Density of states near the Fermi level, distance to the site's neighbours, change in volume per atom and substitution energy for a set of indium-doped crystals that contain tin

This table gathers calculated values of density of states near the Fermi level, distance to the site's neighbours, change in volume per atom and substitution energy for 15 indium-doped crystals that contain tin. The calculations used PBE and were run in VASP.

| crystal | crystal structure | defect | DOS within 0.4 eV of the Fermi level (states/eV per atom) | mean distance to neighbours (Å) | change in volume (%) | substitution energy (eV) |
|---|---|---|---|---|---|---|
| Ba2TaSnO6 | P4/mmm | In-doped, cell of 40 atoms | 0.059 | 2.177 | -0.5 | -0.9 |
| CdSnP2 | R3m | In-doped, cell of 28 atoms | 0.167 | 2.628 | -0.5 | -0.2 |
| Au4SnBi | R3 | In-doped, cell of 24 atoms | 0.346 | 3.338 | -1.1 | -0.2 |
| AgSnSe2 | R-3m | In-doped, cell of 28 atoms | 0.275 | 2.847 | -0.4 | -0.2 |
| Ni2AuSn | P4/mmm | In-doped, cell of 32 atoms | 0.580 | 2.798 | -0.1 | -0.1 |
| CuAuSnBi | P3m1 | In-doped, cell of 36 atoms | 0.386 | 2.885 | -0.1 | 0.0 |
| NaAgSn | P6_3/mmc | In-doped, cell of 36 atoms | 0.379 | 3.175 | -0.2 | 0.0 |
| AuSn2 | Pbca | In-doped, cell of 24 atoms | 0.405 | 2.879 | 0.2 | 0.0 |
| Si4Ge5Sn2C | Cm | In-doped, cell of 24 atoms | 0.153 | 2.257 | -0.4 | 0.1 |
| GaPt6Sn | P4/mmm | In-doped, cell of 32 atoms | 0.505 | 2.864 | -0.2 | 0.1 |
| LiPt2Sn | P6_3/mmc | In-doped, cell of 32 atoms | 0.441 | 3.133 | 1.4 | 0.2 |
| SiGe3Sn2 | P3m1 | In-doped, cell of 24 atoms | 0.138 | 2.675 | -0.2 | 0.3 |
| Si2Ge3Sn | P3m1 | In-doped, cell of 24 atoms | 0.140 | 2.609 | 2.1 | 0.3 |
| LaNi2SiSn | I4mm | In-doped, cell of 25 atoms | 0.683 | 2.744 | 2.8 | 0.5 |
| SiGeSn | P3m1 | In-doped, cell of 24 atoms | 0.123 | 2.726 | 1.6 | 0.6 |

The substitution energy ranges from -0.9 eV for In-doped Ba2TaSnO6 to 0.6 eV for In-doped SiGeSn. As a general tendency, the substitution energy is higher in crystals whose change in volume per atom is larger. For In-doped Ni2AuSn and In-doped Si4Ge5Sn2C the pattern is reversed: In-doped Ni2AuSn leads in change in volume per atom (-0.1 % against -0.4 %), yet its substitution energy is lower (-0.1 eV against 0.1 eV). For the 5 crystals that contain silicon, the substitution energy averages 0.4 eV. The other crystals average -0.1 eV.

Defect energies are for neutral defects, with atoms exchanged with the pure elements.